Calculated band gaps of crystals of space group R3c

In this section we turn to 11 crystals of space group R3c, whose band gaps were calculated with PBEsol using FLEUR and are set out in the table below. All structures had first been relaxed with r2SCAN, and the present calculations were carried out on these relaxed structures. Of the quantities in the table, only the mean atomic mass is not a calculated result, being given by the formula of each crystal.

\begin{tabular}{lrr}
\hline
crystal & mean atomic mass (u) & band gap (eV) \\
\hline
RuBiO3 & 71.61 & 0.000 \\
BiFeO3 & 62.56 & 0.000 \\
HfZnO3 & 58.37 & 3.511 \\
AlBiO3 & 56.79 & 2.883 \\
LiTaO3 & 47.18 & 3.855 \\
CdTiO3 & 41.65 & 2.480 \\
ZnGeO3 & 37.20 & 1.792 \\
VFeO3 & 30.96 & 0.000 \\
TiFeO3 & 30.34 & 0.000 \\
VCrO3 & 30.19 & 0.000 \\
AlGaO3 & 28.94 & 3.941 \\
\hline
\end{tabular}

A mean band gap of 0.000 eV is found for the 3 crystals that contain iron, and of 2.308 eV for the rest. The mean atomic mass and the band gap of these crystals do not appear to be related in any clear way.